Listed: 9 crystals of space group P3m1, with their elastic constant C12 and elastic constant C13 from PET-MAD-S 1.6 calculations in UPET 0.3.1.

| crystal | C12 (GPa) | C13 (GPa) |
|---|---|---|
| InCu2Ag | 135.34 | 66.2 |
| Ga2InN3 | 105.48 | 86.7 |
| ZrSiSnC | 75.98 | 56.1 |
| GaIn5SbN5 | 75.64 | 27.9 |
| InCuAg2 | 67.03 | 62.6 |
| Hg6SeS5 | 47.04 | 38.9 |
| Ga2InP3 | 44.62 | 36.4 |
| AlAuSe2 | 43.64 | -3.5 |
| Ga2InAs3 | 36.22 | 30.2 |

The elastic constant C13 is highest for Ga2InN3 (86.7 GPa) and lowest for AlAuSe2 (-3.5 GPa). Crystals with a higher elastic constant C12 mostly have a higher elastic constant C13 as well. An exception: the elastic constant C12 of GaIn5SbN5 is higher than that of Hg6SeS5 (75.64 GPa against 47.04 GPa), but its elastic constant C13 is lower (27.9 GPa against 38.9 GPa). The elastic constant C13 falls step by step along Ga2InN3 86.7 GPa, Ga2InP3 36.4 GPa, Ga2InAs3 30.2 GPa, where one element is replaced by the next in its group.